## Mean nearest-neighbour distance and longitudinal speed of sound of crystals of four elements

This data set contains 8 crystals of four elements. For each, MACE with MACE-MPA-0 provides the calculated mean nearest-neighbour distance and longitudinal speed of sound.

```
crystal	structure	mean nearest-neighbour distance (Å)	longitudinal speed of sound (km/s)
MgCdSeS	Pmm2	2.543	4.21
Sr2ZrPbO6	Fm-3m	2.273	6.03
LaSc2AlO6	R32	1.969	6.67
YScSi2O7	C2/m	1.741	7.84
Ba3SrHf4O12	Im-3m	2.267	5.99
SrCaZr2O6	Pmm2	2.146	6.31
Rh3IrSb4Se4	R3	2.584	4.83
Al2GaIn3N6	Cm	1.967	6.28
```

The mean nearest-neighbour distance ranges from 1.741 Å for YScSi2O7 to 2.584 Å for Rh3IrSb4Se4. The data show a tendency for the mean nearest-neighbour distance to fall as the longitudinal speed of sound rises, so crystals with a higher longitudinal speed of sound mostly show a smaller mean nearest-neighbour distance. The tendency does not hold for Sr2ZrPbO6 and Ba3SrHf4O12. Although Sr2ZrPbO6 has a higher longitudinal speed of sound (6.03 km/s, against 5.99 km/s for Ba3SrHf4O12), its mean nearest-neighbour distance of 2.273 Å is larger than the 2.267 Å of Ba3SrHf4O12.